Calculated density, Poisson's ratio and elastic constant C12 of crystals of the Cu3Au type that contain aluminium

The table below lists the density, Poisson's ratio and elastic constant C12 of 8 crystals of the Cu3Au type that contain aluminium, all calculated with r2SCAN in the unnamed code.

```
crystal  density (g/cm³)  Poisson's ratio  C12 (GPa)
LuAl3                5.9            0.169      40.39
YAl3                 3.7            0.171      36.69
ScAl3                3.1            0.175      44.19
LiAl3                2.3            0.222      35.89
ZrAl3                4.2            0.227      68.58
AlNi3                7.7            0.284     165.75
AlPt3               17.3            0.320     196.42
Al3Rh                5.4            0.324     116.30
```

The density and the elastic constant C12 broadly rise together: the crystals with a higher density are, for the most part, those with a higher elastic constant C12. Compare LuAl3 with ZrAl3. The density of LuAl3 is higher (5.9 g/cm³ against 4.2 g/cm³), while its elastic constant C12 is lower (40.39 GPa against 68.58 GPa). No crystal in the table exceeds the density of AlPt3, which is 17.3 g/cm³, and none falls below that of LiAl3, which is 2.3 g/cm³.